The maximum atomic spin moment, density of states near the Fermi level and change in volume per atom shown here were obtained from r2SCAN calculations in the unnamed code for 7 zinc-doped crystals that contain nickel.

```
crystal,crystal structure,defect,max. spin moment of an atom (μB),DOS within 0.4 eV of the Fermi level (states/eV per atom),change in volume (%)
Sc5Co4Ni,P4/mmm,"Zn-doped, cell of 40 atoms",1.31,0.440,1.6
MnNi,CsCl type,"Zn-doped, cell of 32 atoms",3.86,0.459,0.8
MnFeNi6,Fm-3m,"Zn-doped, cell of 32 atoms",3.53,0.531,0.8
Ni,fcc,"Zn-doped, cell of 27 atoms",0.77,1.155,0.6
FeCoNi,P3m1,"Zn-doped, cell of 27 atoms",2.90,0.911,0.2
FeNi3,Cu3Au type,"Zn-doped, cell of 32 atoms",3.20,0.564,0.1
AlNi7,Fm-3m,"Zn-doped, cell of 32 atoms",0.80,0.982,-0.1
```

The density of states near the Fermi level ranged from 0.440 states/eV per atom for Zn-doped Sc5Co4Ni to 1.155 states/eV per atom for Zn-doped Ni. Crystals with a larger change in volume per atom tended to have a lower density of states near the Fermi level. This did not hold for Zn-doped Ni and Zn-doped FeNi3. The change in volume per atom of Zn-doped Ni was larger, 0.6 % against 0.1 %, yet its density of states near the Fermi level was higher, 1.155 states/eV per atom against 0.564 states/eV per atom.